### Calculated band gaps of crystals that contain strontium

Listed here are 12 crystals that contain strontium with their band gaps. The values were calculated with LDA+U, using SIESTA 5.4.2. Before these calculations, the structures were relaxed with PBEsol. Unlike the other columns, the mean atomic mass comes from the formula rather than from the calculations.

| crystal | structure | band gap (eV) | mean atomic mass (u) |
|---|---|---|---|
| BaSrHf2O6 | Fm-3m | 3.493 | 67.79 |
| Sr2HfTiO6 | I4/m | 2.985 | 49.76 |
| Sr2ZrTiO6 | I4/m | 2.954 | 41.03 |
| Sr2ZrTiO6 | Amm2 | 2.908 | 41.03 |
| Sr2ZrTiO6 | P4mm | 2.798 | 41.03 |
| Sr2ZrTiO6 | Pmm2 | 2.631 | 41.03 |
| Sr2ZrTiO6 | P4/mmm | 2.599 | 41.03 |
| BaSr2Ti3O9 | P-3m1 | 2.188 | 40.01 |
| BaSrTi2O6 | Fm-3m | 2.044 | 41.67 |
| Sr3VMnO8 | R3m | 1.689 | 38.21 |
| SrTi2B2O7 | R32 | 0.462 | 26.41 |
| Sr2TiMnO6 | P4/mmm | 0.000 | 37.40 |

On the whole, the band gap is larger where the mean atomic mass is higher. Compared with Sr2ZrTiO6 (I4/m), BaSrTi2O6 has the higher mean atomic mass (41.67 u against 41.03 u) and yet the smaller band gap (2.044 eV against 2.954 eV).

Crystals that contain zirconium, 5 in number, show a mean band gap of 2.778 eV, compared with 1.837 eV for the rest. Of the crystals listed, BaSrHf2O6 has the largest band gap, at 3.493 eV, and Sr2TiMnO6 the smallest, at 0.000 eV.

It should be borne in mind that calculations of this sort cannot establish whether all of these crystals can be made. Some exist only on paper.